Notes on minimum optical phonon frequency, bulk modulus and elastic constant C13 in crystals that contain chlorine

For each of 12 crystals that contain chlorine, the minimum optical phonon frequency, bulk modulus and elastic constant C13 were calculated with MACE-MPA-0, using MACE, and are entered in the table.

```
crystal              min. optical phonon at Γ (cm⁻¹)  bulk modulus (GPa)  C13 (GPa)
Mg2PCl (P-6m2)                                   105                52.6         32
Li6NCl3 (P-3m1)                                   71                33.7         10
Li6IClO2 (P4/mmm)                                 56                44.0         29
Na3BrCl2 (P-6m2)                                  49                20.3          7
K3I2Cl (P-3m1)                                    40                12.9          9
ZnNiPCl (I-4m2)                                   30                75.2         51
CsRbICl (P4mm)                                    24                 7.3          4
InAgAsCl (R3m)                                    21                35.7         24
Tl3ICl2 (P-6m2)                                   19                18.1         14
MgZr2As3Cl (P4/mmm)                               18                66.2         14
CsPbI2Cl (P4/mmm)                                -34                17.3          7
In2ICl (P4/mmm)                                  -61                17.8          9
```

There is a general tendency here for a higher elastic constant C13 to go with a higher bulk modulus. Li6IClO2 goes against this: its elastic constant C13 is higher than that of MgZr2As3Cl (29 GPa against 14 GPa), yet its bulk modulus of 44.0 GPa is lower than the 66.2 GPa of MgZr2As3Cl. Range of bulk modulus: from 7.3 GPa for CsRbICl up to 75.2 GPa for ZnNiPCl. The table gives imaginary frequencies as negative numbers. A structure with such a mode is not stable in this form.